## The band gap, effective hole mass, mean nearest-neighbour distance and density of crystals of space group I-42d

Calculations with PBEsol in ABINIT have given us the band gap, effective hole mass, mean nearest-neighbour distance and density of 11 crystals of space group I-42d, which are set out in the table below.

| crystal | band gap (eV) | hole mass (mₑ) | mean nearest-neighbour distance (Å) | density (g/cm³) |
|---|---|---|---|---|
| GaAlAs2 | 1.2 | 0.16 | 2.4542 | 4.495 |
| SnS2 | 1.7 | 0.57 | 2.4117 | 3.645 |
| SiS2 | 2.9 | 1.04 | 2.1397 | 2.346 |
| GaAlP2 | 1.5 | 0.28 | 2.3611 | 3.245 |
| GaAlSb2 | 0.7 | 0.10 | 2.6531 | 4.890 |
| GeS2 | 2.3 | 0.58 | 2.2332 | 3.224 |
| MgGeP2 | 1.3 | 0.27 | 2.3828 | 3.001 |
| LiGaTe2 | 1.7 | 0.33 | 2.6505 | 4.690 |
| MgSiN2 | 3.4 | 1.42 | 1.8390 | 3.146 |
| CdGeP2 | 0.8 | 0.14 | 2.3884 | 4.626 |
| GaAlN2 | 2.9 | 0.53 | 1.9068 | 4.740 |

The band gap ranges from 0.7 eV for GaAlSb2 up to 3.4 eV for MgSiN2. In most cases, the crystals whose effective hole mass is larger are also those whose band gap is larger. The comparison between GeS2 and GaAlN2 runs the other way. Although the effective hole mass of GeS2 is larger, at 0.58 mₑ against 0.53 mₑ, its band gap is smaller, at 2.3 eV against 2.9 eV. If we group together the 3 crystals that contain phosphorus, their mean band gap comes to 1.2 eV, while the other crystals average 2.1 eV.